Listed here are 8 sheets that contain selenium with their work function and density of states near the Fermi level. The values were calculated with PBE, using GPAW. All structures used here had first been relaxed with PBEsol.

| crystal | work function (eV) | DOS within 0.2 eV of the Fermi level (states/eV per atom) |
|---|---|---|
| TiMoSe4 | 5.552 | 0.6 |
| NbPtSe2S2 | 4.975 | 0.5 |
| ReMoSe2S2 | 4.407 | 0.5 |
| ZrHfNb2Se8 | 5.020 | 0.4 |
| NbSnSe4 | 5.314 | 0.4 |
| ReSeS | 4.394 | 0.3 |
| Ti2Se3S | 5.315 | 0.2 |
| ZrTiSe4 | 5.297 | 0.2 |

Across the table, the work function does not follow the density of states near the Fermi level in any evident way.